## Effective hole mass, band gap and shear modulus in crystals of four elements

I calculated the effective hole mass, band gap and shear modulus of 11 crystals of four elements with PBEsol, using VASP, and the table lists the results.

| crystal | hole mass (mₑ) | band gap (eV) | shear modulus (GPa) |
|---|---|---|---|
| KTeCN (Pbcm) | 2.041 | 2.64 | 7.12 |
| ScGaBi2O6 (R-3) | 1.624 | 2.64 | 66.13 |
| Hf2SiGeO8 (P2/m) | 1.681 | 1.74 | 124.50 |
| K2SrNb2O7 (I4/mmm) | 1.883 | 1.47 | 57.97 |
| Cs2CdPbI6 (Fm-3m) | 0.473 | 1.01 | 7.80 |
| Al2Ag2SO3 (C2) | 1.827 | 0.72 | 24.85 |
| LiIn2CuTe4 (I-4) | 0.194 | 0.64 | 14.79 |
| Al4Sb2AsP (I-42m) | 0.214 | 0.58 | 34.28 |
| ZnBeHgTe3 (P3m1) | 0.153 | 0.50 | 21.84 |
| SrTiAl2O6 (P4/mmm) | 0.618 | 0.38 | 128.22 |
| GaInAg2O4 (P2/m) | 0.658 | 0.34 | 38.97 |

- I find no clear connection between effective hole mass and shear modulus among these crystals.
- The shear modulus ranges from 7.12 GPa for KTeCN to 128.22 GPa for SrTiAl2O6.
- Among the crystals that contain oxygen, 6 in all, the shear modulus averages 73.44 GPa. The remaining crystals average 17.17 GPa.